**Computed maximum zone-centre phonon frequency without LO shift, mean nearest-neighbour distance and minimum optical phonon frequency of selected crystals of space group Cm**

Listed here are the maximum zone-centre phonon frequency without LO shift, mean nearest-neighbour distance and minimum optical phonon frequency of 9 crystals of space group Cm, as obtained from PBE calculations run in the unnamed plane-wave code.

| crystal | max. phonon at Γ, no LO shift (cm⁻¹) | mean nearest-neighbour distance (Å) | min. optical phonon at Γ (cm⁻¹) |
|---|---|---|---|
| Sc2AlGa3N6 | 671 | 2.008 | -88 |
| HfSi2Ge3 | 387 | 2.454 | -83 |
| GaIn3As4 | 220 | 2.587 | 40 |
| GaIn5As6 | 222 | 2.599 | 44 |
| Ga3As2P | 339 | 2.426 | 65 |
| Al2SbAs2P | 406 | 2.439 | 75 |
| ScGa3O6 | 708 | 1.928 | 85 |
| GaIn3N4 | 581 | 2.074 | 87 |
| Si5GeC2 | 676 | 1.933 | 106 |

As a rule, the maximum zone-centre phonon frequency without LO shift is lower where the mean nearest-neighbour distance is larger, though the rule is not strict. One exception is HfSi2Ge3. Its mean nearest-neighbour distance is larger than that of Ga3As2P (2.454 Å against 2.426 Å), and still its maximum zone-centre phonon frequency without LO shift, at 387 cm⁻¹, is higher than that of Ga3As2P, at 339 cm⁻¹. The mean nearest-neighbour distance ranges from 1.928 Å for ScGa3O6 to 2.599 Å for GaIn5As6.

In the phonon table, a negative frequency stands for an imaginary one. An imaginary frequency means that the structure is not stable in this form.